Results for films that contain iridium: density of states near the Fermi level, surface energy, work function and mean nearest-neighbour distance

We ran PBEsol calculations in VASP for 13 films that contain iridium, and the table shows the resulting density of states near the Fermi level, surface energy, work function and mean nearest-neighbour distance.

| crystal | crystal structure | film | DOS within 0.2 eV of the Fermi level (states/eV per atom) | surface energy (J/m²) | work function (eV) | mean nearest-neighbour distance (Å) |
|---|---|---|---|---|---|---|
| Pd2Ir(010) | Cmmm | 17.4 Å | 1.56 | 2.77 | 5.5 | 2.6757 |
| PdIrSi2(100) | Pmn2_1 | 8.7 Å | 0.41 | 2.12 | 4.9 | 2.3588 |
| TiIrO4(010) | Cmmm | 12.9 Å | 0.48 | 0.97 | 5.8 | 1.9376 |
| PtIr3(010) | Pmmn | 7.7 Å | 1.36 | 3.01 | 5.7 | 2.6518 |
| BaIr2B2(101) | I4/mmm | 7.4 Å | 0.47 | 1.61 | 4.3 | 2.2282 |
| IrTe2(010) | C2/m | 4.0 Å | 0.64 | 0.88 | 4.4 | 2.5122 |
| Ir3Mo(111) | Cu3Au type | 6.7 Å | 0.69 | 2.68 | 5.4 | 2.6580 |
| IrRu3(100) | Imm2 | 8.1 Å | 1.50 | 3.89 | 4.7 | 2.5729 |
| TiIrSi2(001) | P2_1/m | 18.1 Å | 0.56 | 2.10 | 4.9 | 2.4136 |
| CoAgIr(100) | Imm2 | 4.0 Å | 1.58 | 2.38 | 4.4 | 2.4841 |
| PdIrGe(100) | P4/nmm | 5.8 Å | 0.83 | 1.67 | 5.0 | 2.4581 |
| Zr2Ir(101) | I4/mcm | 10.6 Å | 1.15 | 1.98 | 3.8 | 2.6748 |
| IrWO4(100) | Cmmm | 9.8 Å | 0.60 | 1.91 | 5.5 | 1.9381 |

On the whole, mean nearest-neighbour distance and density of states near the Fermi level rise together here: a larger mean nearest-neighbour distance usually comes with a higher density of states near the Fermi level. An example that goes the other way: the mean nearest-neighbour distance of Ir3Mo(111) (2.6580 Å) is larger than that of CoAgIr(100) (2.4841 Å), and still Ir3Mo(111) has a lower density of states near the Fermi level, 0.69 states/eV per atom compared with 1.58 states/eV per atom. Although CoAgIr(100) and PdIrGe(100) match closely in mean nearest-neighbour distance, at 2.4841 Å and 2.4581 Å, they differ clearly in density of states near the Fermi level, at 1.58 states/eV per atom and 0.83 states/eV per atom.